### Crystals of space group R3m and their Young's modulus, elastic constant C33 and band gap

I ran PBEsol calculations in the unnamed plane-wave code for 9 crystals of space group R3m. The table gives their Young's modulus, elastic constant C33 and band gap.

```
crystal      Young's modulus (GPa)  C33 (GPa)  band gap (eV)
Zn2Cd2TeS3                    49.6        114          0.000
Li4CuAuSb2                    73.8        137          0.000
Li4InAg2Bi                    50.9        101          0.000
Cd2SbCl                       10.1         31          0.000
Ga5Sb4As                      80.0        110          0.000
AlGa2In2As5                   84.9        124          0.000
Zn5Cd2Te6S                    52.2         93          0.215
ZrSn2N4                      215.6        308          0.991
Ba2ClF3                       36.4         54          5.945
```

Crystals with a higher Young's modulus mostly have a higher elastic constant C33 as well. It is a tendency, not a strict rule. Zn5Cd2Te6S and Zn2Cd2TeS3 go against this. Zn5Cd2Te6S has the higher Young's modulus, 52.2 GPa against 49.6 GPa. Yet its elastic constant C33 is lower, 93 GPa against 114 GPa. Band gaps calculated with PBEsol are usually smaller than measured ones.